### Crystals that contain nitrogen and their elastic constant C13 and Debye temperature

Each row is one of 8 crystals that contain nitrogen, and the columns give its elastic constant C13 and Debye temperature as calculated with r2SCAN using the unnamed code.

| crystal | C13 (GPa) | elastic Debye temperature (K) |
|---|---|---|
| Nb2VCN2 (P-6m2) | 121 | 770 |
| HfTi2C2N (I4mm) | 119 | 748 |
| Ta4NbN5 (P-6m2) | 149 | 643 |
| ScInN2 (P4/mmm) | 132 | 637 |
| Hf2TiCN2 (P3m1) | 148 | 598 |
| Ta2MoN3 (P-6m2) | 212 | 597 |
| TaW2N3 (P-62m) | 234 | 537 |
| WN (NiAs type) | 314 | 421 |

The highest Debye temperature in the table belongs to Nb2VCN2 (770 K), the lowest to WN (421 K). Where the elastic constant C13 is higher, the Debye temperature is usually lower. Not every pair follows this. For Nb2VCN2 and HfTi2C2N the elastic constant C13 is 121 GPa and 119 GPa, and the Debye temperature is 770 K and 748 K, so Nb2VCN2 has the higher elastic constant C13 but the higher Debye temperature. Take the 3 crystals that contain carbon. Their mean Debye temperature is 705 K, against 567 K for the others.